Listed here are 17 crystals of space group P1 and their mean nearest-neighbour distance, band gap and density, each value calculated by GPAW with PBEsol.

| crystal | mean nearest-neighbour distance (Å) | band gap (eV) | density (g/cm³) |
|---|---|---|---|
| Ge6TeSe3S2 | 2.573 | 0.2 | 5.5 |
| Ge6TeSe2S3 | 2.563 | 0.2 | 5.3 |
| Cd2Ge2Bi2AsP | 2.510 | 0.0 | 6.6 |
| ZrSi3Ge5Pb | 2.498 | 0.0 | 5.9 |
| GeSnTe3S | 2.472 | 0.0 | 5.3 |
| ZrVTe3S5 | 2.467 | 0.0 | 5.2 |
| Si22GeSn | 2.359 | 0.4 | 2.7 |
| Co2NiPdSi4 | 2.349 | 0.0 | 7.1 |
| GaAg2BTe3Se | 2.341 | 0.7 | 6.3 |
| GePbSeS3 | 2.301 | 0.7 | 4.7 |
| SiSnSe2S2 | 2.235 | 1.6 | 3.9 |
| Si3SnSe4S4 | 2.215 | 1.7 | 3.6 |
| Ge2SnS5O | 2.112 | 1.5 | 3.6 |
| SiGeSnPb2C3 | 2.097 | 0.2 | 7.8 |
| Ti3GeN4O2 | 1.824 | 2.2 | 3.2 |
| Si6Ge3Sn3N16 | 1.777 | 2.5 | 4.6 |
| TaV3O10 | 1.743 | 1.8 | 5.4 |

Crystals with a larger band gap mostly have a smaller mean nearest-neighbour distance, with some exceptions. One exception: the band gap of Ge6TeSe3S2 is larger than that of GeSnTe3S, 0.2 eV against 0.0 eV, yet its mean nearest-neighbour distance, 2.573 Å, is larger than 2.472 Å. Mean nearest-neighbour distance is largest for Ge6TeSe3S2 (2.573 Å) and smallest for TaV3O10 (1.743 Å).

Band gaps from PBEsol are usually smaller than measured ones.